## Computed values for point defects in crystals that contain selenium: maximum gap near the Fermi level and defect formation energy

The following table gives calculated values for 9 point defects in crystals that contain selenium: the maximum gap near the Fermi level and defect formation energy, obtained with PBE in VASP.

\begin{tabular}{lrrrr}
\hline
crystal & crystal structure & defect & max. gap near the Fermi level (eV) & defect formation energy (eV) \\
\hline
Ga2SeS & – & S-on-Se antisite, sheet, cell of 48 atoms & 1.77 & -0.14 \\
Mg3TeSeS & P3m1 & Te vacancy, cell of 53 atoms & 1.39 & 2.65 \\
Li8SeS3 & Pm-3m & Li-on-Se antisite, cell of 48 atoms & 1.24 & 6.49 \\
AlCuSe2 & I-42d & Se vacancy, cell of 31 atoms & 1.17 & 3.07 \\
Zn5Se4S & R3m & Zn vacancy (site 5 of 5), cell of 29 atoms & 1.08 & 3.15 \\
Cs2Se5 & P2\_12\_12\_1 & Se vacancy (site 4 of 5), cell of 27 atoms & 0.94 & -0.57 \\
Cd3Te2Se & P3m1 & Se vacancy, cell of 23 atoms & 0.86 & 2.49 \\
GeSb2Te2Se2 & – & Ge-on-Sb antisite (next to 6 Te), sheet, cell of 28 atoms & 0.64 & -0.03 \\
Sn4Se7S & – & Sn vacancy (site 4 of 4), sheet, cell of 35 atoms & 0.54 & 3.86 \\
\hline
\end{tabular}

Sorting the crystals by defect formation energy leaves the maximum gap near the Fermi level without any clear order, so the two appear unrelated in this set. No crystal in the table has a maximum gap near the Fermi level above that of the S-on-Se antisite in Ga2SeS, which is 1.77 eV, and none has one below that of the Sn vacancy in Sn4Se7S, which is 0.54 eV.

Defect energies here are for neutral defects, with atoms exchanged with the pure elements.